## Calculated values for crystals of three elements: degree of spin polarisation near the Fermi level, density of states near the Fermi level and maximum atomic spin moment

For 9 crystals of three elements, the degree of spin polarisation near the Fermi level, density of states near the Fermi level and maximum atomic spin moment were computed with VASP using r2SCAN. The values are collected in the table below. Strictly speaking, the mean atomic mass is not an outcome of the calculations but a consequence of the composition given by the formula.

```
crystal         structure  degree of spin polarisation (%)  DOS within 0.2 eV of the Fermi level (states/eV per atom)  mean atomic mass (u)  max. spin moment of an atom (μB)
HfVO4              P4/mmm                            99.83                                                        0.1                    49                               1.1
CdCo4O5             I-4m2                            84.82                                                        0.2                    43                               2.6
MnCrS2             P4/mmm                            67.24                                                        0.3                    43                               4.5
VSnS4                Cmmm                            74.35                                                        0.3                    50                               1.4
RuBiO3   cubic perovskite                            73.60                                                        0.6                    72                               0.9
FeCoNi               I4mm                            59.85                                                        0.7                    58                               2.9
ZnFe6Si              R-3m                            59.63                                                        0.9                    54                               2.6
HfFeIr6             Fm-3m                            31.46                                                        0.9                   173                               3.4
MnFe2Si           Heusler                            20.75                                                        0.9                    49                               2.2
```

Where the density of states near the Fermi level is higher, the degree of spin polarisation near the Fermi level is usually lower. The tendency is not without exceptions. Thus RuBiO3 has a higher density of states near the Fermi level than MnCrS2 (0.6 states/eV per atom against 0.3 states/eV per atom), yet its degree of spin polarisation near the Fermi level is higher: 73.60 % compared with 67.24 %.